Using the unnamed code and PBE, we determined the maximum atomic spin moment and mean nearest-neighbour distance of 10 crystals of space group P4/mmm. The table summarizes these results. The mean atomic mass in the table was obtained directly from the formula and not from the calculations.

```
crystal    max. spin moment of an atom (μB)  mean nearest-neighbour distance (Å)  mean atomic mass (u)
Mn3Fe7Co4                               2.8                                2.446                 56.53
MnZnF4                                  4.3                                2.223                 32.72
Ti2FeCo                                 0.9                                2.572                 52.63
Fe2CoSi                                 2.2                                2.445                 49.68
Mn2ZnPd                                 3.6                                2.664                 70.42
BaEuO2                                  6.7                                2.673                 80.32
Ca2RuSnO6                               1.0                                2.141                 39.59
Ba2VPO6                                 1.3                                2.039                 45.26
Fe4Co3Pd                                2.9                                2.472                 63.32
Fe5Pd3Rh2                               3.0                                2.654                 80.43
```

- The calculations placed BaEuO2 at the top of the range in mean nearest-neighbour distance, with 2.673 Å, and Ba2VPO6 at the bottom, with 2.039 Å.
- Crystals with a larger mean nearest-neighbour distance mostly showed a higher mean atomic mass as well.
- The tendency did not hold for MnZnF4 compared with Ba2VPO6: with a larger mean nearest-neighbour distance (2.223 Å against 2.039 Å), MnZnF4 had a lower mean atomic mass, 32.72 u against 45.26 u.